**Crystals of space group C222: lattice parameter c, mean nearest-neighbour distance, density and lattice parameter b**

This table collects the calculated lattice parameter c, mean nearest-neighbour distance, density and lattice parameter b of 11 crystals of space group C222. All values come from rSCAN calculations carried out in VASP 6.6.1.

```
crystal,c (Å),mean nearest-neighbour distance (Å),density (g/cm³),b (Å)
Ta2NbSi6,6.563,2.569,7.927,8.301
HfTiV2O8,5.365,1.923,5.410,9.731
Si2SnO6,5.854,1.643,3.111,9.539
Si2CO6,5.236,1.474,2.640,8.090
Si2GeO6,5.660,1.622,2.848,9.044
TiSi2O6,5.804,1.633,2.373,9.409
Ta2NbAl6,6.929,2.706,6.821,8.716
WMo2Si6,6.581,2.555,7.535,7.943
HfSi2O6,5.960,1.647,3.643,9.808
Ta2NbGe6,6.757,2.662,10.190,8.624
AuPdSn8,6.542,2.810,8.412,11.627
```

The largest mean nearest-neighbour distance in the table belongs to AuPdSn8, at 2.810 Å, and the smallest to Si2CO6, at 1.474 Å. Where the mean nearest-neighbour distance is larger, the density is generally higher too. The tendency does not hold for Ta2NbAl6 and Ta2NbSi6. Here the crystal with the larger mean nearest-neighbour distance, Ta2NbAl6 (2.706 Å against 2.569 Å), has the lower density (6.821 g/cm³ against 7.927 g/cm³). Although their mean nearest-neighbour distances are almost equal, at 2.706 Å and 2.662 Å, Ta2NbAl6 and Ta2NbGe6 differ clearly in density: 6.821 g/cm³ against 10.190 g/cm³.